We calculated the minimum optical phonon frequency, elastic constant C11 and elastic constant C44 of 10 crystals that contain zirconium. The method was LDA, and the program was CP2K 2026.2. The calculations do not give the mean atomic mass. We obtain it from the formula.

| crystal | mean atomic mass (u) | min. optical phonon at Γ (cm⁻¹) | C11 (GPa) | C44 (GPa) |
|---|---|---|---|---|
| ZrTiCo2P2 (P-4m2) | 53 | 174 | 345.1 | 99.73 |
| ZrTiCo2As2 (P-4m2) | 68 | 144 | 315.2 | 92.65 |
| ZrNi3 (Cu3Au type) | 67 | 159 | 304.8 | 85.39 |
| ZrZn3 (Cu3Au type) | 72 | 106 | 161.9 | 82.52 |
| ZrGeTe (P4/nmm) | 97 | 93 | 176.1 | 81.36 |
| ZrTiCo2Bi2 (P-4m2) | 112 | 71 | 228.2 | 43.42 |
| ZrTiPTe2 (R3m) | 85 | 77 | 147.6 | 23.59 |
| ZrTiS4 (P-3m1) | 45 | 42 | 154.9 | 18.17 |
| Zr2SeS3 (P3m1) | 60 | 33 | 141.3 | 14.11 |
| ZrPCl (P3m1) | 53 | 144 | 117.0 | 10.50 |

The minimum optical phonon frequency and the elastic constant C44 tend to rise together. A higher minimum optical phonon frequency usually comes with a higher elastic constant C44. ZrTiCo2Bi2 and ZrPCl are a counterexample. With 144 cm⁻¹ against 71 cm⁻¹, ZrPCl has the higher minimum optical phonon frequency. But its elastic constant C44 is lower: 10.50 GPa, against 43.42 GPa for ZrTiCo2Bi2.